Data on crystals that contain aluminium: longitudinal speed of sound, bulk modulus, Poisson's ratio and density

This table collects calculated longitudinal speed of sound, bulk modulus, Poisson's ratio and density for 7 crystals that contain aluminium, obtained with MACE-MPA-0 as implemented in MACE.

```
crystal              longitudinal speed of sound (km/s)  bulk modulus (GPa)  Poisson's ratio  density (g/cm³)
Ba10Al10InPb (Pmm2)                               3.412               29.33           0.2522            4.514
AlIn6As7 (Cm)                                     4.051               54.80           0.3229            5.128
LiAl3 (I4/mmm)                                    6.543               60.73           0.3101            2.242
Al5Cu (P2/m)                                      5.720               85.26           0.3774            3.534
TaNbAl4 (Imma)                                    6.095              151.58           0.3018            6.566
Al2CuO4 (spinel)                                  7.886              182.27           0.3309            4.420
Sc2AlIn2N5 (R3m)                                  7.375              189.40           0.2683            6.028
```

On the whole, the longitudinal speed of sound follows the bulk modulus, with a higher bulk modulus usually accompanied by a higher longitudinal speed of sound. This does not hold for Al5Cu and LiAl3. The bulk modulus of Al5Cu is higher (85.26 GPa against 60.73 GPa), while its longitudinal speed of sound is lower (5.720 km/s against 6.543 km/s). Among these crystals, the highest bulk modulus belongs to Sc2AlIn2N5, at 189.40 GPa, and the lowest to Ba10Al10InPb, at 29.33 GPa.